Band gaps of crystals that contain chlorine

Values of band gaps were computed with HSE03 in the unnamed code for 6 crystals that contain chlorine. They are listed below. The calculations used crystal structures relaxed with PBE. The mean atomic mass given in the table is obtained from the formula, not from the calculations.

\begin{tabular}{lrrr}
\hline
crystal & structure & mean atomic mass (u) & band gap (eV) \\
\hline
Cs2WCl6 & Fm-3m & 74 & 0.000 \\
Cs2HfCl6 & Fm-3m & 73 & 5.348 \\
Cs2SnCl6 & Fm-3m & 66 & 3.722 \\
Cs2MoCl6 & Fm-3m & 64 & 0.000 \\
Cs4TiGeCl12 & R-3m & 60 & 3.390 \\
Cs2TiCl6 & Fm-3m & 58 & 3.369 \\
\hline
\end{tabular}

A clear trend of the band gap with the mean atomic mass is not found for these crystals.